We calculated the electron affinity and band gap for 9 films that contain phosphorus, using PBE+D3(BJ) in VASP 6.6.1, and collected the results in the table that follows. The geometries used here come from an earlier relaxation with PBE.

```
crystal	crystal structure	film	electron affinity (eV)	band gap (eV)
Al3PN2(110)	Cmc2_1	15.1 Å	3.30	2.4
Al3Ga2As3P2(100)	Imm2	8.0 Å	4.12	1.2
Al2InP2N(010)	–	12 Å, N at the surface	4.27	0.5
Al4InAs2P3(010)	Cm	6.0 Å	4.93	0.5
ZnGeP2(110)	I-42d	5.8 Å	5.07	0.3
GaP(10-10)	wurtzite	16.8 Å	3.81	1.4
Al4AsP3(11-20)	R3m	9.8 Å	4.62	0.9
Al2InP3(100)	Cmc2_1	17.9 Å	3.93	1.7
Al5As2P3(11-20)	R3m	5.9 Å	5.08	0.4
```

If you run down the column, Al3PN2(110) has the largest band gap at 2.4 eV, and ZnGeP2(110) has the smallest at 0.3 eV. Looking across the table, a larger electron affinity tends to come with a smaller band gap. Compare Al4AsP3(11-20) with Al2InP2N(010). The electron affinity is larger for Al4AsP3(11-20) (4.62 eV against 4.27 eV), but the band gap of Al4AsP3(11-20) is larger (0.9 eV against 0.5 eV).